Each row holds one of 9 crystals of three elements, with its elastic constant C11, elastic constant C13 and bulk modulus as calculated by PBEsol in the unnamed plane-wave code.

| crystal | C11 (GPa) | C13 (GPa) | bulk modulus (GPa) |
|---|---|---|---|
| Co2AgMo (P4/mmm) | 328 | 212.3 | 237 |
| ThAl2Au2 (P4/nmm) | 198 | 109.3 | 127 |
| AlIn3O6 (R3) | 319 | 110.6 | 178 |
| LuAuO2 (P6_3/mmc) | 185 | 109.8 | 133 |
| LiGaO2 (P4_12_12) | 119 | 68.2 | 88 |
| ScGaN2 (P4/mmm) | 431 | 132.7 | 208 |
| Ti3Nb2N5 (R-3m) | 529 | 228.8 | 313 |
| Ag4TeSe5 (I4/m) | 129 | 49.5 | 80 |
| ZrTiSi (R3m) | 122 | 88.9 | 106 |

The order by bulk modulus and the order by elastic constant C13 match completely. Ti3Nb2N5 has the highest bulk modulus in the table, at 313 GPa, and Ag4TeSe5 has the lowest, at 80 GPa.